### Calculated density, Fermi velocity and volume per atom of crystals that contain selenium

For 10 crystals that contain selenium, the density, Fermi velocity and volume per atom were calculated with PBEsol, using ABINIT. The values are given in the table below.

```
crystal           density (g/cm³)  mean Fermi velocity (×10⁵ m/s)  volume per atom (Å³)
LaSe (rock salt)             6.64                           6.718                 27.23
ZnSe (rock salt)             6.56                           5.121                 18.28
ZrSe (NiAs type)             7.33                           4.364                 19.28
SnSe (NiAs type)             6.16                           6.420                 26.65
CoSe (NiAs type)             8.18                           3.425                 14.00
YSe (rock salt)              6.05                           8.547                 23.02
CdSe (rock salt)             7.13                           4.367                 22.29
TiSe (NiAs type)             6.37                           2.678                 16.53
ScSe (rock salt)             5.24                           6.710                 19.62
InSe (rock salt)             6.57                           8.781                 24.51
```

The lowest Fermi velocity is obtained for TiSe, with 2.678 ×10⁵ m/s, and the highest for InSe, with 8.781 ×10⁵ m/s. Crystals with a larger volume per atom mostly have a higher Fermi velocity as well.

LaSe and InSe run against this tendency. Although LaSe has the larger volume per atom (27.23 Å³, compared with 24.51 Å³ for InSe), its Fermi velocity of 6.718 ×10⁵ m/s is lower than the 8.781 ×10⁵ m/s of InSe. Another deviation is observed for SnSe relative to YSe. The volume per atom of SnSe is larger (26.65 Å³ versus 23.02 Å³), whereas the Fermi velocity of SnSe, at 6.420 ×10⁵ m/s, is lower than that of YSe, at 8.547 ×10⁵ m/s. A mean Fermi velocity of 4.222 ×10⁵ m/s is found for the 4 crystals that belong to the NiAs type, compared with 6.707 ×10⁵ m/s for the rest. Along ScSe 6.710 ×10⁵ m/s, YSe 8.547 ×10⁵ m/s, LaSe 6.718 ×10⁵ m/s, where only one element moves down its group, the Fermi velocity does not follow a single direction.